Below are the effective hole mass, volume per atom, density and effective electron mass of 8 crystals that contain gallium. These were computed, not measured. We used r2SCAN+D3(BJ) as run in GPAW 26.7.0.

```
crystal	hole mass (mₑ)	volume per atom (Å³)	density (g/cm³)	electron mass (mₑ)
Ga6In2Te3Se5 (P3m1)	0.285	27.9	5.3	0.1
AlGa2Sb3 (I-4m2)	0.146	28.5	5.2	0.1
Ga2In2Se3S (Cm)	0.287	26.1	5.1	0.1
Ga2SeS (P3m1)	0.394	23.0	4.5	0.6
SrGaSiH (P3m1)	0.815	18.5	4.2	0.3
GaS (P-6m2)	0.466	21.6	3.9	0.5
AlGaSeS (P3m1)	0.487	23.2	3.7	0.5
Li4Al3GaC4 (P-43m)	0.493	9.8	3.2	0.3
```

We saw a tendency in the table. Where the effective hole mass was larger, the volume per atom was mostly smaller. SrGaSiH went against this. Its effective hole mass was larger than that of Li4Al3GaC4 (0.815 mₑ against 0.493 mₑ). Yet its volume per atom was larger: 18.5 Å³ against 9.8 Å³. A similar effective hole mass did not mean a similar volume per atom. AlGaSeS and Li4Al3GaC4 had effective hole mass values of 0.487 mₑ and 0.493 mₑ, but volume per atom values of 23.2 Å³ and 9.8 Å³.